VASP calculations with optB88-vdW give the shear modulus and mean nearest-neighbour distance listed here for 9 crystals that contain tin.

| crystal | structure | shear modulus (GPa) | mean nearest-neighbour distance (Å) |
|---|---|---|---|
| SnO2 | rutile | 85.20 | 2.0810 |
| SnPbO3 | cubic perovskite | 85.69 | 2.2218 |
| SiSn | wurtzite | 36.33 | 2.6277 |
| Si3Sn5 | P-43m | 29.14 | 2.6770 |
| GeSn | zinc blende | 27.16 | 2.6970 |
| CuPd2Sn | P4/mmm | 41.36 | 2.7961 |
| AuPd2Sn | P4/mmm | 23.56 | 2.8534 |
| Sn2TeSe | R-3m | 28.47 | 3.0825 |
| YSn3 | Cu3Au type | 15.91 | 3.3398 |

Of all crystals here, SnPbO3 has the highest shear modulus and YSn3 the lowest. Crystals with a higher shear modulus mostly have a smaller mean nearest-neighbour distance. An exception: CuPd2Sn has a higher shear modulus than Si3Sn5 (41.36 GPa against 29.14 GPa), while its mean nearest-neighbour distance is larger (2.7961 Å against 2.6770 Å).